This table lists 18 crystals of space group R3 with their mean nearest-neighbour distance, minimum direct gap and density. All values were calculated with LDA in VASP.

```
crystal     mean nearest-neighbour distance (Å)  minimum direct gap (eV)  density (g/cm³)
Al2GaInS6                                  2.38                    1.847             3.97
Si11Ge                                     2.34                    0.869             2.64
Al5InN6                                    1.90                    3.106             4.20
Zn4CdSnO6                                  1.99                    1.627             6.39
TiPbBi2O6                                  2.08                    2.170             8.91
Mg2ZrGeO6                                  1.94                    4.205             5.00
LiTaNbAgO6                                 1.97                    1.946             7.27
LaSc2AlO6                                  2.00                    4.281             5.05
Al3GaO6                                    1.86                    5.178             4.74
Mg5ZnS6                                    2.37                    3.093             2.46
Al3GaSe6                                   2.50                    0.847             5.14
Al3GaS6                                    2.36                    2.110             3.35
Si5Ge2SnC4                                 2.00                    0.713             4.43
Al5GaN6                                    1.88                    3.931             3.84
ScAl5N6                                    1.89                    4.110             3.39
AlGa2InS6                                  2.38                    1.210             4.31
ScAl3O6                                    1.87                    5.269             4.08
KLiTaNbO6                                  2.00                    2.772             5.82
```

Between minimum direct gap and density there is no evident trend across the listed crystals. Of all entries, TiPbBi2O6 has the highest density (8.91 g/cm³) and Mg5ZnS6 the lowest (2.46 g/cm³).